For this exercise, the minimum direct gap and effective electron mass of 18 crystals that contain hafnium were calculated with GLLB-SC, using GPAW 26.7.0, and collected in the table below. The structures used here had first been relaxed with a different method, PBE+D3(BJ).

```
crystal            minimum direct gap (eV)  electron mass (mₑ)
ZrHfSi2O8 (Amm2)                      6.02                0.45
HfS2 (CdI2 type)                      2.75                0.62
HfSn2S6 (P-3m1)                       2.57                0.53
HfAsI (P3m1)                          2.56                0.49
ZrHfSn2S8 (P3m1)                      2.56                0.65
ZrHfS4 (P-3m1)                        2.48                0.66
Hf3SeS5 (P31m)                        2.31                0.61
Hf3Se2S4 (P3m1)                       2.16                0.58
ZrHfSeS3 (P3m1)                       2.08                0.57
HfSnSe2S2 (P3m1)                      2.02                0.51
HfSe2 (CdI2 type)                     2.00                0.47
Hf3PtS8 (P2/m)                        1.82                0.79
Zr3HfSe7S (P3m1)                      1.59                0.51
HfSn3Se6S2 (P3m1)                     1.56                0.51
ZrHfSnSe6 (P3m1)                      1.45                0.45
HfSnSe4 (C2/m)                        1.34                0.63
Zr3HfSe8 (P-3m1)                      0.81                0.49
Hf2TiSe3S3 (P3m1)                     0.73                0.81
```

Knowing the effective electron mass of a crystal in this set did not tell us much about its minimum direct gap. Averaged over the 12 crystals that contain sulfur, the effective electron mass was 0.61 mₑ. The remaining crystals averaged 0.50 mₑ.